# Tabulated density of states near the Fermi level and work function of films with (010) faces

This memo reports the density of states near the Fermi level and work function of 14 films with (010) faces. All values were calculated with PBEsol using Quantum ESPRESSO.

| crystal | crystal structure | film | DOS within 0.2 eV of the Fermi level (states/eV per atom) | work function (eV) |
|---|---|---|---|---|
| VPt2(010) | Immm | 3.8 Å | 1.8 | 5.61 |
| Co2NF(010) | C2/m | 5.7 Å | 0.9 | 5.46 |
| CuSe2(010) | Pnnm | 9.2 Å | 0.5 | 5.10 |
| NiSi(010) | – | 10 Å, Ni at the surface | 0.4 | 4.95 |
| PdSi(010) | Pnma | 8.6 Å | 0.4 | 4.78 |
| Nb2GeS(010) | Imm2 | 3.5 Å | 0.9 | 4.67 |
| ReSb4(010) | P-1 | 12.9 Å | 0.5 | 4.53 |
| VW2CN2(010) | Amm2 | 5.7 Å | 0.6 | 4.51 |
| TiTaAl3Co(010) | Amm2 | 7.3 Å | 0.9 | 4.31 |
| CrFeAs2(010) | Pmc2_1 | 18.1 Å | 0.7 | 3.85 |
| YNi(010) | Pnma | 8.1 Å | 0.7 | 3.45 |
| Hf2W2N5(010) | C2/m | 8.5 Å | 0.3 | 3.11 |
| LaAu(010) | Cmcm | 11.4 Å | 1.0 | 2.80 |
| CsRb3K2(010) | – | 13 Å, K at the surface | 1.0 | 2.32 |

Within this set of crystals, the work function shows no evident dependence on the density of states near the Fermi level. The largest work function in the table belongs to VPt2(010) (5.61 eV). The smallest belongs to CsRb3K2(010) (2.32 eV).